**Crystals that contain boron: calculated volume per atom and density**

For 10 crystals that contain boron, the volume per atom and density given below were computed with VASP at the PBE level. Volumes computed with PBE tend to be somewhat larger than experimental ones, so the corresponding densities are slightly underestimated.

| crystal | structure | volume per atom (Å³) | density (g/cm³) |
|---|---|---|---|
| Al3BP2 | P6/mmm | 18.05 | 2.36 |
| ScB2P3 | R-3m | 14.69 | 3.00 |
| B5As2 | I4/mmm | 15.62 | 3.10 |
| Sc4BP3 | P-3m1 | 18.15 | 3.24 |
| Ti4B | P-43m | 16.93 | 3.97 |
| ZrB3Se2 | R-3m | 17.73 | 4.40 |
| GaB3As4 | P3m1 | 16.09 | 5.18 |
| Ge4BC3 | Pmn2_1 | 12.73 | 5.50 |
| In2BAs3 | P-4m2 | 21.45 | 6.00 |
| PbB | rock salt | 18.14 | 9.98 |

For the crystals listed, the density shows no evident dependence on the volume per atom. In units of g/cm³, the density is 1.6605 times the mean atomic mass in u divided by the volume per atom in Å³. The largest volume per atom in the table, 21.45 Å³, belongs to In2BAs3, and the smallest, 12.73 Å³, to Ge4BC3. Sc4BP3 and PbB are almost identical in volume per atom, with 18.15 Å³ and 18.14 Å³, but differ markedly in density: 3.24 g/cm³ against 9.98 g/cm³.